Crystals of two elements: effective electron mass and volume per atom

Here 18 crystals of two elements are set side by side by their effective electron mass and volume per atom. Every value was computed with HSE06+D3 using VASP.

| crystal | structure | electron mass (mₑ) | volume per atom (Å³) |
|---|---|---|---|
| H4C5 | P2_1/c | 3.64 | 9.533 |
| RuO4 | C2/c | 2.35 | 16.377 |
| NiO2 | CdI2 type | 0.85 | 10.085 |
| TiS3 | P2_1/m | 0.73 | 18.452 |
| CF4 | C2/c | 0.67 | 13.215 |
| ZrS2 | CdI2 type | 0.65 | 23.186 |
| SiF4 | C2/c | 0.64 | 15.087 |
| HfS3 | P2_1/m | 0.59 | 20.576 |
| HgS | P3_221 | 0.54 | 25.421 |
| MoSe2 | R3m | 0.54 | 20.142 |
| BaO | rock salt | 0.49 | 20.901 |
| HfSe2 | CdI2 type | 0.46 | 25.532 |
| PbO | Pbcm | 0.39 | 20.079 |
| MgCl2 | R-3m | 0.38 | 22.872 |
| HgBr | I4/mmm | 0.36 | 31.896 |
| GaSe | P-6m2 | 0.15 | 25.030 |
| GaSe | R3m | 0.15 | 25.031 |
| Bi2Te3 | R3m | 0.11 | 35.059 |

There is a general trend linking the two properties. Crystals whose volume per atom is larger mostly have an effective electron mass that is smaller. ZrS2 and PbO go against the tendency: ZrS2 has the larger volume per atom of the two (23.186 Å³ against 20.079 Å³), while its effective electron mass is larger (0.65 mₑ against 0.39 mₑ). Likewise, the volume per atom of HgS is larger than that of MgCl2, 25.421 Å³ against 22.872 Å³, and still its effective electron mass is larger, with 0.54 mₑ for HgS compared with 0.38 mₑ for MgCl2.